In this table you will find 13 point defects in crystals that contain zinc. I computed their distance to the site's neighbours and change in volume per atom with r2SCAN, running GPAW 26.7.0.

```
crystal       crystal structure                                           defect  mean distance to neighbours (Å)  change in volume (%)
ZnCu2GeSe4                I-42m                                           25% Pb                           2.8715                  10.7
MgZnIn4O8                 F-43m                                          12.5% F                           2.3315                   4.0
ZnGeO3                      R3c                       In-doped, cell of 40 atoms                           2.1141                   3.5
Zn3Cd2SeS4                  R3m                       Br-doped, cell of 30 atoms                           2.7212                   3.4
KZnF3          cubic perovskite                                           25% Ga                           2.0612                   3.3
Zn2PBr                     P3m1                       Te-doped, cell of 36 atoms                           2.6140                   2.3
MgZn2Se3                   P3m1                       Cd-doped, cell of 24 atoms                           2.6256                   2.0
ZnO                      I4/mmm  25% Fe, −0.8% biaxial strain in the (001) plane                           2.1619                   1.8
KZnBi                    P4/nmm                                         12.5% Ga                           2.8860                   1.1
ZnCdO2                     P3m1                                           25% Mg                           2.0105                   0.2
Zn4Cd4Te5Se3                 Pm                                           25% Ga                           2.7615                  −0.4
ZnAg3                  P6_3/mmc                                           25% Cu                           2.8379                  −0.8
ZnTe                     P6_422                                         8.33% As                           2.4388                  −2.1
```

If we sort the table by change in volume per atom, ZnTe with 8.33% As comes at one end with −2.1 % and ZnCu2GeSe4 with 25% Pb at the other with 10.7 %. I can make out no clear relation between change in volume per atom and distance to the site's neighbours in this table.